# Data brief on crystals of space group R3m: Fermi velocity, mean nearest-neighbour distance and density

I ran PBE+D3(BJ) calculations in VASP on 15 crystals of space group R3m, and the table below collects their Fermi velocity, mean nearest-neighbour distance and density. The column for mean atomic mass is derived from each formula, not computed.

| crystal | mean Fermi velocity (×10⁵ m/s) | mean nearest-neighbour distance (Å) | density (g/cm³) | mean atomic mass (u) |
|---|---|---|---|---|
| MgCrPCl | 2.6 | 2.4894 | 3.167 | 35.7 |
| MgMnPCl | 2.0 | 2.4897 | 3.217 | 36.4 |
| MgSiSb2 | 3.7 | 2.6115 | 4.043 | 74.0 |
| CdGeP2 | 3.5 | 2.3649 | 4.472 | 61.7 |
| LiDyPCl | 0.6 | 2.6455 | 4.627 | 59.0 |
| ScCuSbCl | 5.1 | 2.6240 | 5.094 | 66.4 |
| AlAuPCl | 4.6 | 2.5006 | 6.282 | 72.6 |
| HgSiSb2 | 9.3 | 2.8082 | 6.551 | 118.0 |
| NbSe2 | 2.6 | 2.5933 | 6.627 | 83.6 |
| VGaGe2 | 4.4 | 2.7013 | 6.778 | 66.5 |
| NbBiCl | 4.7 | 2.6982 | 7.993 | 112.4 |
| TaAsCl | 3.8 | 2.6174 | 8.365 | 97.1 |
| NiPtS2 | 5.0 | 2.2340 | 8.370 | 79.5 |
| NiPtSe2 | 5.8 | 2.3721 | 9.658 | 102.9 |
| NiPtTe2 | 7.0 | 2.5436 | 10.213 | 127.2 |

Where the mean atomic mass is higher, the Fermi velocity is usually higher too. NbSe2 and ScCuSbCl do not fit the tendency. With 83.6 u against 66.4 u, NbSe2 has the higher mean atomic mass, while its Fermi velocity of 2.6 ×10⁵ m/s is lower than the 5.1 ×10⁵ m/s of ScCuSbCl. The Fermi velocity is highest for HgSiSb2 and lowest for LiDyPCl, at 9.3 ×10⁵ m/s and 0.6 ×10⁵ m/s respectively. Averaged over the 5 crystals that contain phosphorus, the Fermi velocity is 2.7 ×10⁵ m/s, against 5.1 ×10⁵ m/s for the rest.